The table below lists the density, band gap and elastic constant C11 of 16 crystals with the half-Heusler structure that contain germanium, all calculated with PBEsol in GPAW.

```
crystal  density (g/cm³)  band gap (eV)  C11 (GPa)
TiPdGe              7.39          0.699      195.9
HfPdGe             10.62          0.595      203.8
HfNiGe             10.56          0.607      274.9
NaAlGe              3.23          0.235      104.8
LiAlGe              3.31          0.000      119.9
NiSiGe              6.22          0.000      182.4
AlAgGe              6.01          0.000       82.6
ZrNiGe              7.50          0.722      270.8
SrMgGe              3.60          0.805       86.0
CaMgGe              3.00          0.641       97.9
LiInGe              5.19          0.000       91.6
LiGaGe              4.65          0.000       93.5
HfPtGe             12.99          1.138      227.4
NbRhGe              8.63          0.626      264.6
MgInGe              4.93          0.000       48.3
NbCoGe              8.29          1.086      341.2
```

In this set, NbCoGe has the highest elastic constant C11, 341.2 GPa, and MgInGe the lowest, 48.3 GPa. On the whole, density and elastic constant C11 rise together here. Where the density is higher, the elastic constant C11 is usually higher as well. AlAgGe and NaAlGe go against the trend. The density is higher for AlAgGe (6.01 g/cm³ versus 3.23 g/cm³), but the elastic constant C11 of AlAgGe (82.6 GPa) is lower than that of NaAlGe (104.8 GPa). Splitting the table helps here: 3 crystals contain magnesium, with a mean elastic constant C11 of 77.4 GPa, while the others average 188.7 GPa.